For 12 crystals of space group P3m1 I calculated the shear modulus, density and elastic constant C13 with PBEsol, using VASP. The results are in the table.

```json
[
  {"crystal": "WMoSiC", "shear modulus (GPa)": 169.83, "density (g/cm³)": 10.734, "C13 (GPa)": 195.58},
  {"crystal": "NiPtRu2", "shear modulus (GPa)": 113.76, "density (g/cm³)": 14.371, "C13 (GPa)": 189.79},
  {"crystal": "HfTi2CN2", "shear modulus (GPa)": 191.87, "density (g/cm³)": 8.476, "C13 (GPa)": 168.68},
  {"crystal": "Hf2WCN2", "shear modulus (GPa)": 184.53, "density (g/cm³)": 14.348, "C13 (GPa)": 111.43},
  {"crystal": "Al3NiCu", "shear modulus (GPa)": 87.40, "density (g/cm³)": 4.833, "C13 (GPa)": 59.01},
  {"crystal": "Al2GaP2N", "shear modulus (GPa)": 51.83, "density (g/cm³)": 3.276, "C13 (GPa)": 56.89},
  {"crystal": "AlGa2P2N", "shear modulus (GPa)": 47.48, "density (g/cm³)": 3.896, "C13 (GPa)": 55.89},
  {"crystal": "ZnCdNF", "shear modulus (GPa)": 18.91, "density (g/cm³)": 5.955, "C13 (GPa)": 53.12},
  {"crystal": "AlGaBAs3", "shear modulus (GPa)": 50.15, "density (g/cm³)": 4.668, "C13 (GPa)": 42.17},
  {"crystal": "AlGaIn2P4", "shear modulus (GPa)": 37.76, "density (g/cm³)": 4.108, "C13 (GPa)": 39.07},
  {"crystal": "Mg4ZnHgAs4", "shear modulus (GPa)": 26.37, "density (g/cm³)": 5.335, "C13 (GPa)": 34.22},
  {"crystal": "SiGe4Sn", "shear modulus (GPa)": 40.11, "density (g/cm³)": 5.014, "C13 (GPa)": 30.20}
]
```

As a rule in this table, a higher shear modulus goes together with a higher elastic constant C13. An exception is SiGe4Sn: its shear modulus is higher than that of ZnCdNF (40.11 GPa against 18.91 GPa), yet its elastic constant C13 is lower (30.20 GPa against 53.12 GPa).

The shear modulus ranges from 18.91 GPa for ZnCdNF to 191.87 GPa for HfTi2CN2. The 3 crystals that contain carbon have a mean shear modulus of 182.08 GPa, the others one of 52.64 GPa.